Calculated density of states near the Fermi level, maximum shift of a host atom and outward shift of the neighbours are tabulated for 7 point defects in crystals that contain germanium. Calculations were done with r2SCAN in GPAW.

| crystal | crystal structure | defect | DOS within 0.4 eV of the Fermi level (states/eV per atom) | max. shift of a host atom (Å) | mean outward shift of neighbours (Å) |
|---|---|---|---|---|---|
| Si6GeC5 | Pmm2 | Ge-on-C antisite (site 3 of 3), cell of 48 atoms | 0.07 | 0.29 | 0.29 |
| Si4GeC | P3m1 | Si vacancy (site 3 of 4), cell of 23 atoms | 0.17 | 0.47 | 0.27 |
| Li2CdGe | Heusler | Cd-on-Li antisite, cell of 32 atoms | 0.24 | 0.15 | 0.12 |
| NbGe3 | Pm-3n | Ge-on-Nb antisite, cell of 32 atoms | 0.76 | 0.11 | 0.11 |
| Ge3C | R3m | Ge vacancy (next to 1 C), cell of 27 atoms | 0.14 | 0.51 | 0.09 |
| LiPd2Ge | Heusler | Li vacancy, cell of 31 atoms | 0.46 | 0.05 | -0.05 |
| Li2AuGe | F-43m | Au vacancy, cell of 31 atoms | 0.27 | 0.23 | -0.11 |

At 0.76 states/eV per atom, the density of states near the Fermi level of the Ge-on-Nb antisite in NbGe3 is the highest in the table. The lowest is that of the Ge-on-C antisite in Si6GeC5, at 0.07 states/eV per atom. Where the maximum shift of a host atom is larger, the density of states near the Fermi level is usually lower. Compare the Si vacancy in Si4GeC (maximum shift of a host atom 0.47 Å, density of states near the Fermi level 0.17 states/eV per atom) with the Ge-on-C antisite in Si6GeC5 (maximum shift of a host atom 0.29 Å, density of states near the Fermi level 0.07 states/eV per atom). The Si vacancy in Si4GeC has the larger maximum shift of a host atom, yet the higher density of states near the Fermi level. The 3 crystals that contain carbon have a mean density of states near the Fermi level of 0.13 states/eV per atom, the others a mean of 0.43 states/eV per atom.